For 10 crystals of space group P3m1 that contain phosphorus, the minimum direct gaps were computed with PW91 using GPAW, and the results are collected in the following table. The crystal structures used here had previously been relaxed with PBE. No calculation is involved in the mean atomic mass, which is determined by the formula.

| crystal | minimum direct gap (eV) | mean atomic mass (u) |
|---|---|---|
| K2Sn2SbP | 0.230 | 78.06 |
| K2Pb2SbP | 0.305 | 107.55 |
| Ga6As5P | 0.328 | 68.66 |
| Ga2InP3 | 0.770 | 57.86 |
| AlIn2AsP2 | 0.790 | 65.58 |
| Ga4AsP3 | 0.921 | 55.84 |
| Ga6AsP5 | 0.956 | 54.01 |
| Al2GaAs2P | 1.211 | 50.75 |
| Al6As5P | 1.656 | 47.29 |
| Al6AsP5 | 1.944 | 32.64 |

The mean atomic masses roughly run against the minimum direct gaps, with the lower mean atomic masses found mostly among the crystals of larger minimum direct gap. This does not hold for K2Pb2SbP compared with K2Sn2SbP. With a larger minimum direct gap, 0.305 eV versus 0.230 eV, K2Pb2SbP nonetheless has a higher mean atomic mass, 107.55 u versus 78.06 u. Of the crystals listed, Al6AsP5 has the largest minimum direct gap, 1.944 eV, and K2Sn2SbP has the smallest minimum direct gap, 0.230 eV.